**Change in volume per atom, maximum gap near the Fermi level and distance to the site's neighbours for chlorine-doped crystals**

We calculated the change in volume per atom, maximum gap near the Fermi level and distance to the site's neighbours of 9 chlorine-doped crystals with r2SCAN, using VASP 6.6.1. The values are collected below.

| crystal | crystal structure | defect | change in volume (%) | max. gap near the Fermi level (eV) | mean distance to neighbours (Å) |
|---|---|---|---|---|---|
| BP | wurtzite | Cl-doped, cell of 72 atoms | 0.9 | 0.5 | 2.259 |
| VAg3Se3S | R3m | Cl-doped, cell of 32 atoms | 2.1 | 0.6 | 2.701 |
| ZnCd3Se2S2 | P3m1 | Cl-doped, cell of 32 atoms | 1.1 | 1.0 | 2.765 |
| SiC | zinc blende | Cl-doped, cell of 54 atoms | 2.0 | 1.4 | 2.345 |
| Na2Zn2O3 | P4_32_12 | Cl-doped, cell of 28 atoms | 7.1 | 1.7 | 2.380 |
| Ca3CdO4 | Cmmm | Cl-doped, cell of 32 atoms | 5.2 | 2.8 | 2.637 |
| Na4SeSO8 | F222 | Cl-doped, cell of 28 atoms | 7.8 | 3.0 | 2.685 |
| Sr2ZrTiO6 | I4/m | Cl-doped, cell of 30 atoms | 4.0 | 3.2 | 2.447 |
| CsH | CsCl type | Cl-doped, cell of 32 atoms | 2.7 | 3.2 | 3.425 |

- Cl-doped Na4SeSO8 has the largest change in volume per atom, at 7.8 %. Cl-doped BP has the smallest, at 0.9 %.
- The change in volume per atom and the maximum gap near the Fermi level tend to rise together: where the change in volume per atom is larger, the maximum gap near the Fermi level is usually larger.
- An exception appears with Cl-doped Na2Zn2O3, whose change in volume per atom of 7.1 % exceeds that of Cl-doped CsH (2.7 %). Its maximum gap near the Fermi level, 1.7 eV, is nevertheless smaller than that of Cl-doped CsH, 3.2 eV.
- Among the 4 crystals that contain oxygen, the change in volume per atom averages 6.0 %. The other crystals average 1.8 %.